Energy above the bulk and minimum direct gap across a set of sheets that contain antimony

For this exercise we calculated the energy above the bulk and minimum direct gap of 6 sheets that contain antimony with vdW-DF-cx, using SIESTA 5.4.2, and collected the results in the table.

| crystal | form | energy above the bulk (J/m²) | minimum direct gap (eV) |
|---|---|---|---|
| GeSb2Te2Se2 | single layer | 0.39 | 0.36 |
| GeSb2Te3Se | single layer | 0.44 | 0.76 |
| GeSnSb4Te8 | single layer | 0.41 | 0.84 |
| SnBiSbTe4 | single layer | 0.40 | 0.93 |
| YBi2SbS6 | 2 layers | 0.34 | 1.02 |
| BiSbBr6 | 2 layers | 0.21 | 2.48 |

Compare the minimum direct gap with the energy above the bulk: where the first is larger, the second is usually lower. The tendency does not hold for GeSnSb4Te8 and GeSb2Te2Se2. The minimum direct gap of GeSnSb4Te8 is larger, 0.84 eV against 0.36 eV, but its energy above the bulk, 0.41 J/m², is higher than that of GeSb2Te2Se2, 0.39 J/m². The minimum direct gap ranges from 0.36 eV for GeSb2Te2Se2 to 2.48 eV for BiSbBr6.